The table lists the elastic constant C33, elastic constant C12 and elastic constant C11 of 16 crystals of space group P-4m2 that contain tellurium, calculated with PET-OMat-S in UPET. Unlike the other columns, the mean atomic mass follows directly from the formula.

```
crystal	C33 (GPa)	mean atomic mass (u)	C12 (GPa)	C11 (GPa)
Li2FeTe2	36	65.0	10.4	51
HgCdTe2	43	142.1	16.2	55
HgZnTe2	50	130.3	16.9	64
NaMgCuTe2	62	73.2	17.9	62
MgZnTe2	54	86.2	18.7	64
Li2VTe2	34	64.0	18.9	40
NaCdCuTe2	60	90.8	19.6	58
NaCuHgTe2	51	108.5	19.8	52
Zn2TeS	74	72.6	20.0	97
In3AgAs2Te2	57	107.2	21.8	69
Hg2TeS	50	140.2	22.5	67
AlAgTe2	59	97.5	22.6	69
Mg4TeSeS2	53	46.0	26.7	70
Li12MoTeN8	150	19.0	39.9	175
Hf2AlAsTe2	30	119.0	58.4	158
ZrHfAlAsTe2	108	104.5	67.6	147
```

- On the whole, entries whose elastic constant C12 is higher also show a higher elastic constant C11.
- Compare NaCuHgTe2 and HgZnTe2: NaCuHgTe2 has the higher elastic constant C12, 19.8 GPa against 16.9 GPa, yet its elastic constant C11 of 52 GPa is lower than the 64 GPa found for HgZnTe2.
- Taken as a group, the 3 crystals that contain arsenic have a mean elastic constant C11 of 125 GPa, while the others have one of 71 GPa.
- In this set, the elastic constant C11 is highest for Li12MoTeN8 (175 GPa) and lowest for Li2VTe2 (40 GPa).